A comparison of band gaps across crystals of space group P-3m1 that contain oxygen

For this report I calculated the band gaps of 12 crystals of space group P-3m1 that contain oxygen, using LDA (VWN) in FLEUR MaX-R8.1, and the results are gathered in the table below. Prior to the calculations reported here, each structure was relaxed with r2SCAN. Unlike the other columns, the mean atomic mass comes straight from the formula rather than from the calculations.

| crystal | band gap (eV) | mean atomic mass (u) |
|---|---|---|
| Sr3SeO2 | 1.5 | 62 |
| HfTi2Pb3O9 | 2.0 | 69 |
| Mg3SeO2 | 0.0 | 31 |
| Hf2TiO6 | 1.7 | 56 |
| Ba3SeO2 | 1.4 | 87 |
| Y2O3 | 4.1 | 45 |
| Sr3HfTi2O9 | 2.2 | 45 |
| Hf2SnO6 | 2.6 | 64 |
| Cd3SeO2 | 0.0 | 75 |
| Ca3SeO2 | 1.2 | 39 |
| ZrHf2O6 | 3.4 | 60 |
| Hf2GeO6 | 2.2 | 58 |

Along Mg3SeO2 0.0 eV, Ca3SeO2 1.2 eV, Sr3SeO2 1.5 eV, Ba3SeO2 1.4 eV the band gap does not follow a single direction. For these crystals, the mean atomic mass and the band gap seem to vary independently of each other. With LDA (VWN), calculated band gaps tend to be smaller than the measured values.